Density and mean nearest-neighbour distance of 8 crystals that contain tantalum, from PBEsol calculations in Quantum ESPRESSO. The mean atomic mass is not calculated but taken from the formula.

| crystal | density (g/cm³) | mean nearest-neighbour distance (Å) | mean atomic mass (u) |
|---|---|---|---|
| HfTaSi (Ima2) | 12.7 | 2.64 | 129 |
| K2TaCl6 (Fm-3m) | 3.3 | 2.63 | 52 |
| TaNbP2 (P3m1) | 7.4 | 2.40 | 84 |
| Ta2SN (Amm2) | 12.3 | 2.16 | 102 |
| ZrTaN (P31m) | 11.2 | 2.18 | 95 |
| Ta3Nb2C5 (C2/m) | 11.9 | 2.21 | 79 |
| TaMo3 (Fm-3m) | 12.3 | 2.74 | 117 |
| TaAl5 (P6_322) | 5.5 | 2.78 | 53 |

Mean nearest-neighbour distance ranges from 2.16 Å for Ta2SN to 2.78 Å for TaAl5. Here, knowing density says little about mean nearest-neighbour distance.